The table below lists the formation energy, volume per atom, minimum optical phonon frequency and maximum zone-centre phonon frequency without LO shift of 7 crystals of space group Pm that contain phosphorus, all calculated with PBEsol in VASP.

\begin{tabular}{lrrrr}
\hline
crystal & formation energy (eV/atom) & volume per atom (Å³) & min. optical phonon at Γ (cm⁻¹) & max. phonon at Γ, no LO shift (cm⁻¹) \\
\hline
Ga4Sb2AsP & -0.2037 & 24.69 & 47 & 339.71 \\
Al4As3P & -0.4615 & 22.27 & 69 & 407.05 \\
Al3GaAs2P2 & -0.4518 & 21.59 & 72 & 419.53 \\
SbP3 & 0.0991 & 20.22 & 95 & 382.91 \\
Al4PN3 & -1.0555 & 12.49 & 151 & 713.50 \\
Al2B2PN3 & -0.8771 & 9.73 & 187 & 925.69 \\
B4PN3 & -0.6785 & 7.26 & 252 & 1077.47 \\
\hline
\end{tabular}

A tendency can be seen for the formation energy to be lower in crystals whose maximum zone-centre phonon frequency without LO shift is higher. Compared with Al4PN3, B4PN3 has the higher maximum zone-centre phonon frequency without LO shift (1077.47 cm⁻¹ against 713.50 cm⁻¹). Even so, its formation energy is higher: -0.6785 eV/atom against -1.0555 eV/atom. The formation energy spans from -1.0555 eV/atom for Al4PN3 up to 0.0991 eV/atom for SbP3. Averaged over the 3 crystals that contain nitrogen, the formation energy is -0.8704 eV/atom. For the remaining crystals the mean is -0.2545 eV/atom.